The table lists the mean nearest-neighbour distance and surface energy of 7 films with (010) faces that contain tungsten, which we calculate with PET-OMat-S in UPET 0.3.1.

| crystal | crystal structure | film | mean nearest-neighbour distance (Å) | surface energy (J/m²) |
|---|---|---|---|---|
| Ta3WO8(010) | Cmmm | 10.6 Å | 1.9713 | 1.210 |
| TiAl4W(010) | Amm2 | 7.7 Å | 2.6940 | 1.657 |
| TaNbW2Si8(010) | Cmm2 | 4.0 Å | 2.5397 | 2.073 |
| TiW(010) | Cmmm | 11.3 Å | 2.7029 | 2.155 |
| MnWSi2(010) | Amm2 | 4.5 Å | 2.3405 | 2.193 |
| TaW2(010) | Fmmm | 11.5 Å | 2.7351 | 2.938 |
| NbW3(010) | Cmmm | 6.8 Å | 2.7221 | 2.996 |

The table places TaW2(010) at the top in mean nearest-neighbour distance, with 2.7351 Å, and Ta3WO8(010) at the bottom, with 1.9713 Å. Where the mean nearest-neighbour distance is larger, the surface energy is usually higher too. TiAl4W(010) and MnWSi2(010) run against this tendency: TiAl4W(010) has the larger mean nearest-neighbour distance of the two (2.6940 Å against 2.3405 Å), yet its surface energy, 1.657 J/m², is lower than that of MnWSi2(010), 2.193 J/m². TiW(010) and NbW3(010) have nearly the same mean nearest-neighbour distance (2.7029 Å and 2.7221 Å) but clearly different values of the surface energy (2.155 J/m² and 2.996 J/m²).